## Change in volume per atom, maximum gap near the Fermi level, distance to the site's neighbours and maximum atomic spin moment of point defects in crystals that contain oxygen

I calculated the change in volume per atom, maximum gap near the Fermi level, distance to the site's neighbours and maximum atomic spin moment of 8 point defects in crystals that contain oxygen with PBE, using CP2K 2026.2, and collected the results in the following table.

| crystal | crystal structure | defect | change in volume (%) | max. gap near the Fermi level (eV) | mean distance to neighbours (Å) | max. spin moment of an atom (μB) |
|---|---|---|---|---|---|---|
| CsAlO2 | Fd-3m | N-doped, cell of 32 atoms | 0.99 | 3.2 | 1.858 | 0.88 |
| YNbSi2O8 | I-4m2 | 25% Ga | 3.85 | 2.3 | 1.840 | 0.14 |
| SiGeN2O | P2_1 | 8.33% S | 3.14 | 1.6 | 2.310 | 0.62 |
| AlAgO2 | R-3m | Mg-doped, cell of 28 atoms | 1.35 | 1.5 | 2.078 | 0.07 |
| Y2TaNbO8 | C2 | 12.5% N | 1.20 | 2.3 | 1.989 | 0.79 |
| AlGaO3 | P2_1 | 16.7% N | 3.69 | 2.0 | 1.917 | 0.95 |
| Sr2CaO3 | P-3m1 | 16.7% N, −2.4% biaxial strain in the (0001) plane | 1.80 | 1.5 | 2.600 | 1.05 |
| Au2O3 | Fdd2 | 16.7% N | 1.37 | 1.0 | 1.971 | 0.93 |

Across the table, the change in volume per atom did not follow the maximum gap near the Fermi level in any clear way. At the top end, the change in volume per atom of YNbSi2O8 with 25% Ga was 3.85 %. At the bottom end was N-doped CsAlO2, with a change in volume per atom of 0.99 %.